Set out below are the mean nearest-neighbour distance and minimum direct gap of 19 crystals that contain yttrium. Every value was calculated with CP2K, using PBE.

| crystal | structure | mean nearest-neighbour distance (Å) | minimum direct gap (eV) |
|---|---|---|---|
| LiYF4 | R-3m | 2.254 | 6.9 |
| LuYSi2O7 | C2 | 1.751 | 4.8 |
| La2YScO6 | P2_1/c | 2.198 | 4.5 |
| LaLuY2O6 | Pm | 2.272 | 4.0 |
| K2YAgBr6 | Fm-3m | 3.028 | 3.5 |
| YAsO4 | I4_1/amd | 1.827 | 3.5 |
| Li4YSbO6 | C2 | 2.078 | 3.2 |
| Lu2YScO6 | R32 | 2.092 | 3.1 |
| K2Y2S3O | Pm | 2.659 | 2.4 |
| Y2TaNbO8 | Immm | 2.025 | 2.3 |
| YAgS2 | R-3m | 2.770 | 2.2 |
| YP | zinc blende | 2.723 | 1.7 |
| YScAlN3 | P3m1 | 2.231 | 1.5 |
| YSc3InN5 | Cm | 2.263 | 1.3 |
| YGaN2 | R3m | 2.059 | 1.2 |
| Y2AlGa2N5 | I-4m2 | 2.050 | 1.2 |
| YAlSe3 | R-3c | 2.603 | 0.7 |
| LiYTeO | P3m1 | 2.191 | 0.6 |
| Y3C2I | P-3m1 | 2.612 | 0.3 |

Of the crystals in the table, LiYF4 has the largest minimum direct gap, at 6.9 eV, and Y3C2I the smallest, at 0.3 eV. As far as these crystals are concerned, the minimum direct gap and the mean nearest-neighbour distance seem to vary independently. A mean minimum direct gap of 1.1 eV is found for the 3 crystals that contain aluminium, and one of 2.8 eV for the remaining crystals.